Table of band gap, bulk modulus, Young's modulus and Poisson's ratio for crystals that contain oxygen

This table holds 6 crystals that contain oxygen. Its columns give the band gap, bulk modulus, Young's modulus and Poisson's ratio. All values came from rev-vdW-DF2 calculations in VASP.

| crystal | structure | band gap (eV) | bulk modulus (GPa) | Young's modulus (GPa) | Poisson's ratio |
|---|---|---|---|---|---|
| Bi4Te4SO | P2/m | 0.2 | 33.0 | 43.97 | 0.2781 |
| Bi2O3 | Fd-3m | 2.4 | 39.1 | 48.07 | 0.2954 |
| ZnO | P4_2/mnm | 0.8 | 125.1 | 89.13 | 0.3813 |
| AgCNO | P2_1/m | 3.1 | 17.8 | 16.27 | 0.3472 |
| NiO | rock salt | 0.0 | 165.2 | 141.92 | 0.3568 |
| SnO | Pmn2_1 | 1.4 | 19.5 | 32.48 | 0.2221 |

Band gap and bulk modulus tended to move in opposite directions. A larger band gap usually came with a lower bulk modulus. An exception appeared with Bi2O3. Its band gap of 2.4 eV exceeded the 0.2 eV of Bi4Te4SO. Its bulk modulus of 39.1 GPa was nonetheless higher than that of Bi4Te4SO, which was 33.0 GPa. The band gap was largest for AgCNO (3.1 eV) and smallest for NiO (0.0 eV).